Listed here are distance to the site's neighbours and change in volume per atom for 16 point defects in crystals that contain antimony. The values were obtained from calculations with MACE-MPA-0 in MACE.

```
crystal      crystal structure                                                               defect  mean distance to neighbours (Å)  change in volume (%)
Ni3Sn2Sb2                 C2/m                        25% Si, −1% biaxial strain in the (001) plane                             2.46                -2.913
Al2Ga2SbAs3               Fmm2                                           Si-doped, cell of 32 atoms                             2.48                -0.681
In5Sb4P                    R3m                                           Si-doped, cell of 30 atoms                             2.58                -1.887
Cu4SbAs                   P4mm  P-doped, +2.25% biaxial strain in the (001) plane, cell of 24 atoms                             2.65                -0.791
Ga3SbAs2                  P3m1                                           Bi-doped, cell of 36 atoms                             2.70                 0.660
AlIn2Sb3                 I-4m2                                           Ga-doped, cell of 30 atoms                             2.72                 0.049
GaIn3Sb3P                 Pmm2                                           Ge-doped, cell of 32 atoms                             2.74                 0.517
Al4GaSb5                  Imm2                                                               20% Te                             2.76                -0.089
Hf2CuSb3                 P-4m2                                           Co-doped, cell of 24 atoms                             2.79                -0.317
GaInSbP                   P3m1   Sn-doped, +2% biaxial strain in the (0001) plane, cell of 36 atoms                             2.84                 0.278
AlGa2InSb4                Pmm2  Sn-doped, −1.6% biaxial strain in the (001) plane, cell of 32 atoms                             2.84                 0.967
CsHgSb                P6_3/mmc                                                               25% Sn                             2.85                 1.515
GaInSbAs                   R3m                                                             12.5% Te                             2.87                 1.689
Al2GaInSb4                  Cm                                           Sn-doped, cell of 32 atoms                             2.87                 1.247
KAlSb4                    Pnma                                                             3.12% Te                             2.90                 0.005
RuSb2                     Pnnm                                                               25% Sn                             2.92                 0.642
```

In general, the change in volume per atom is larger where the distance to the site's neighbours is larger. An exception is seen for KAlSb4 with 3.12% Te and Bi-doped Ga3SbAs2: KAlSb4 with 3.12% Te has the larger distance to the site's neighbours of the two (2.90 Å against 2.70 Å), yet its change in volume per atom is smaller (0.005 % against 0.660 %). The change in volume per atom is largest for GaInSbAs with 12.5% Te and smallest for Ni3Sn2Sb2 with 25% Si, with values of 1.689 % and -2.913 % respectively.